### Notes on point defects in crystals that contain hafnium: distance to the site's neighbours, density of states near the Fermi level and change in volume per atom

Below are 12 point defects in crystals that contain hafnium. For each, the distance to the site's neighbours, density of states near the Fermi level and change in volume per atom were calculated with r2SCAN+rVV10, using VASP.

\begin{tabular}{lrrrrr}
\hline
crystal & crystal structure & defect & mean distance to neighbours (Å) & DOS within 0.4 eV of the Fermi level (states/eV per atom) & change in volume (\%) \\
\hline
HfGe & P-3m1 & 25\% As & 2.51 & 0.652 & 0.1 \\
Hf3WSe8 & Pmm2 & Bi-doped, cell of 24 atoms & 3.16 & 0.450 & 0.6 \\
HfMoTe2S2 & P-6m2 & 12.5\% Bi & 3.26 & 0.442 & 0.5 \\
Zr2HfTi2N5 & R3m & 20\% S & 2.60 & 0.437 & 10.4 \\
Hf2TeSe2S & P3m1 & Sb-doped, cell of 24 atoms & 3.05 & 0.367 & -1.2 \\
HfTe2 & CdI2 type & W-doped, cell of 27 atoms & 2.80 & 0.349 & -2.6 \\
Hf2Nb2Mo2C5 & Cm & 25\% W & 2.17 & 0.331 & -0.2 \\
Zr2HfCN2 & P-3m1 & P-doped, cell of 24 atoms & 2.45 & 0.289 & 3.5 \\
Hf2Ti2WC5 & R3m & 20\% B & 2.31 & 0.285 & 2.1 \\
Zr3Hf2N5 & C2/m & 20\% C & 2.27 & 0.266 & 1.8 \\
HfC & rock salt & 12.5\% F & 2.41 & 0.215 & 0.5 \\
Hf6C5N & C2/m & 16.7\% Zr & 2.33 & 0.130 & 0.8 \\
\hline
\end{tabular}

The density of states near the Fermi level and the distance to the site's neighbours tend to rise together. Where the density of states near the Fermi level is higher, the distance to the site's neighbours is mostly larger too. Not every pair follows this. Hf2Nb2Mo2C5 with 25% W has a density of states near the Fermi level of 0.331 states/eV per atom, and HfC with 12.5% F one of 0.215 states/eV per atom. The distance to the site's neighbours of Hf2Nb2Mo2C5 with 25% W is smaller, however, at 2.17 Å compared with 2.41 Å. The crystals HfMoTe2S2 with 12.5% Bi and Zr2HfTi2N5 with 20% S have almost equal density of states near the Fermi level (0.442 states/eV per atom and 0.437 states/eV per atom). Yet their distance to the site's neighbours is clearly different (3.26 Å and 2.60 Å).